Calculated values of change in volume per atom and maximum gap near the Fermi level for 11 point defects in crystals that contain titanium follow. Method: r2SCAN. Program: unnamed code.

```json
[
  {"crystal": "Hf3TiO8", "crystal structure": "P-43m", "defect": "Nb-doped, cell of 48 atoms", "change in volume (%)": 0.537, "max. gap near the Fermi level (eV)": 3.6},
  {"crystal": "Sr3Ti2O7", "crystal structure": "I4/mmm", "defect": "Zr-doped, cell of 48 atoms", "change in volume (%)": 2.010, "max. gap near the Fermi level (eV)": 2.4},
  {"crystal": "CaTiGeO5", "crystal structure": "C2/c", "defect": "Pb-doped, cell of 32 atoms", "change in volume (%)": 3.503, "max. gap near the Fermi level (eV)": 2.4},
  {"crystal": "PbTiO3", "crystal structure": "P4mm", "defect": "Mg-doped, cell of 40 atoms", "change in volume (%)": 0.452, "max. gap near the Fermi level (eV)": 2.2},
  {"crystal": "SrTi2PbO6", "crystal structure": "Pmm2", "defect": "Nb-doped, cell of 40 atoms", "change in volume (%)": 0.520, "max. gap near the Fermi level (eV)": 2.6},
  {"crystal": "Ba2ZrTiO6", "crystal structure": "Fm-3m", "defect": "V-doped, cell of 40 atoms", "change in volume (%)": -0.982, "max. gap near the Fermi level (eV)": 1.8},
  {"crystal": "BaTiO3", "crystal structure": "Amm2", "defect": "8.33% Zr", "change in volume (%)": 1.020, "max. gap near the Fermi level (eV)": 2.7},
  {"crystal": "Sr2TiO4", "crystal structure": "I4/mmm", "defect": "5% Se", "change in volume (%)": 4.345, "max. gap near the Fermi level (eV)": 1.9},
  {"crystal": "ZrTi2Pb3O9", "crystal structure": "Pmm2", "defect": "N-doped, cell of 30 atoms", "change in volume (%)": -0.036, "max. gap near the Fermi level (eV)": 2.3},
  {"crystal": "SrTiO3", "crystal structure": "P4/mmm", "defect": "Cl-doped, +1.5% biaxial strain in the (001) plane, cell of 30 atoms", "change in volume (%)": 4.417, "max. gap near the Fermi level (eV)": 2.3},
  {"crystal": "TiZnO3", "crystal structure": "R-3", "defect": "In-doped, cell of 40 atoms", "change in volume (%)": 1.699, "max. gap near the Fermi level (eV)": 3.3}
]
```

The maximum gap near the Fermi level and the change in volume per atom show no consistent connection here. The largest change in volume per atom belongs to Cl-doped SrTiO3, at 4.417 %. The smallest change in volume per atom belongs to V-doped Ba2ZrTiO6, at −0.982 %.